## Results for crystals of two elements: Fermi velocity and density of states near the Fermi level

The table below gives the Fermi velocity and density of states near the Fermi level of 17 crystals of two elements, all calculated with LDA in Quantum ESPRESSO. Bear in mind that the structures were relaxed with a different method, PBEsol, before these runs.

```
crystal  structure  mean Fermi velocity (×10⁵ m/s)  DOS within 0.2 eV of the Fermi level (states/eV per atom)
WGe2        I4/mmm                             4.7                                                        0.3
Cu3Ir         Cmmm                             5.2                                                        0.5
AlAu2       I4/mmm                            11.5                                                        0.2
AuPt          R-3m                             6.4                                                        0.6
TaW2          Fmmm                             8.1                                                        0.4
PtIr          R-3m                             4.9                                                        1.3
Co2Ir    CdI2 type                             3.2                                                        1.3
Ti2Cd       I4/mmm                             2.9                                                        0.6
CoOs     CsCl type                             3.0                                                        1.7
WMo           Cmme                             7.4                                                        0.6
PdPt        P4/mmm                             3.4                                                        1.8
TaAu        P4/mmm                             6.2                                                        0.7
ReW2          Fmmm                             6.8                                                        0.8
MnFe          Cmme                             2.4                                                        1.5
LiAu2    CdI2 type                            11.9                                                        0.3
TaNb     CsCl type                             5.4                                                        1.5
InAs        P4/mmm                            10.9                                                        0.5
```

The density of states near the Fermi level ranges from 0.2 states/eV per atom for AlAu2 up to 1.8 states/eV per atom for PdPt. On the whole, crystals with a higher density of states near the Fermi level have a lower Fermi velocity, though not without exceptions. The trend breaks down for TaNb and Ti2Cd. Although TaNb has the higher density of states near the Fermi level of the two (1.5 states/eV per atom and 0.6 states/eV per atom), its Fermi velocity is higher than that of Ti2Cd (5.4 ×10⁵ m/s and 2.9 ×10⁵ m/s). There's a further case with ReW2 and WGe2. Of the two, ReW2 has the higher density of states near the Fermi level, 0.8 states/eV per atom compared with 0.3 states/eV per atom, but its Fermi velocity of 6.8 ×10⁵ m/s is higher than the 4.7 ×10⁵ m/s of WGe2. Averaged over the 4 crystals that contain gold, the density of states near the Fermi level is 0.4 states/eV per atom. For the others it is 1.0 states/eV per atom.